## Table of Fermi velocity and density of states near the Fermi level for crystals of three elements

We have now calculated the Fermi velocity and density of states near the Fermi level for 10 crystals of three elements, using LDA (VWN)+SOC in FLEUR, and the results are collected in the table. For the geometry, we relied on structures relaxed earlier with PBEsol. We did not calculate the mean atomic mass. It is simply worked out from the formula.

```
crystal            mean Fermi velocity (×10⁵ m/s)  mean atomic mass (u)  DOS within 0.2 eV of the Fermi level (states/eV per atom)
ZrInNi2 (Heusler)                           3.383                 80.86                                                       0.80
MgScAg2 (Heusler)                           4.938                 71.25                                                       0.68
TiNi2Sn (Heusler)                           3.112                 70.99                                                       0.65
ScAlAg2 (Heusler)                           5.967                 71.92                                                       0.41
ScInAg2 (Heusler)                           6.135                 93.88                                                       0.39
NbMoN2 (Pmm2)                               4.544                 54.22                                                       0.39
ScGaAg2 (Heusler)                           6.376                 82.60                                                       0.37
ZrInCu2 (Heusler)                           6.835                 83.28                                                       0.33
CdSnTe2 (P4/mmm)                            6.292                121.58                                                       0.26
CdSnSe2 (P4/mmm)                            7.193                 97.27                                                       0.20
```

The Fermi velocity ranges from 3.112 ×10⁵ m/s for TiNi2Sn up to 7.193 ×10⁵ m/s for CdSnSe2. Where the Fermi velocity is higher, the density of states near the Fermi level is usually lower. The trend does not hold for ScAlAg2 compared with NbMoN2. With 5.967 ×10⁵ m/s against 4.544 ×10⁵ m/s, ScAlAg2 has the higher Fermi velocity, but its density of states near the Fermi level of 0.41 states/eV per atom is higher than that of NbMoN2, which is 0.39 states/eV per atom. In the series ScAlAg2 5.967 ×10⁵ m/s, ScGaAg2 6.376 ×10⁵ m/s, ScInAg2 6.135 ×10⁵ m/s, the steps down the group do not push the Fermi velocity consistently one way.